For 10 crystals of space group P3m1 that contain nitrogen, the density of states near the Fermi level and lattice parameter a given here come from PBE calculations run in CP2K.

```
crystal    DOS within 0.2 eV of the Fermi level (states/eV per atom)  a (Å)
HfTiTaN3                                                       0.389  3.117
AlGa3PN3                                                       0.053  3.354
Nb2WCN2                                                        0.182  2.944
AlGa3AsN3                                                      0.154  3.361
AlGa3SbN3                                                      0.161  3.193
AlWCN                                                          0.246  3.119
In3AsPN                                                        0.121  4.072
NbVN2                                                          0.573  3.114
TaNbN2                                                         0.247  3.174
HfTiNbN3                                                       0.399  3.124
```

NbVN2 has the highest density of states near the Fermi level in the table (0.573 states/eV per atom), and AlGa3PN3 has the lowest density of states near the Fermi level (0.053 states/eV per atom). In general, the lattice parameter a is smaller where the density of states near the Fermi level is higher. The tendency does not hold for HfTiNbN3 and Nb2WCN2. With a higher density of states near the Fermi level (0.399 states/eV per atom against 0.182 states/eV per atom), HfTiNbN3 still has a larger lattice parameter a (3.124 Å against 2.944 Å). For the 3 crystals that contain gallium, the mean density of states near the Fermi level comes to 0.123 states/eV per atom, while the other crystals give 0.308 states/eV per atom.